Table of Poisson's ratio, Fermi velocity and lattice parameter a for crystals with the Heusler structure

Listed below are 9 crystals with the Heusler structure with their Poisson's ratio, Fermi velocity and lattice parameter a, all calculated in SIESTA 5.4.2 with LDA.

| crystal | Poisson's ratio | mean Fermi velocity (×10⁵ m/s) | a (Å) |
|---|---|---|---|
| AlRu2W | 0.4043 | 2.487 | 6.042 |
| Ga2CoRu | 0.3090 | 5.313 | 5.811 |
| Al2CoCu | 0.3103 | 5.750 | 5.719 |
| Ga2RhRu | 0.3001 | 7.817 | 5.947 |
| Li2CdGe | 0.2834 | 9.134 | 6.241 |
| LiGa2Pt | 0.3759 | 11.000 | 6.050 |
| Li2AuPd | 0.3343 | 11.075 | 5.871 |
| LiAlCu2 | 0.3026 | 11.297 | 5.726 |
| Al2AuPd | 0.3813 | 12.798 | 6.155 |

At 0.4043, the Poisson's ratio of AlRu2W is the highest in the table. That of Li2CdGe, at 0.2834, is the lowest. No clear link between the Poisson's ratio and the lattice parameter a appears in these data.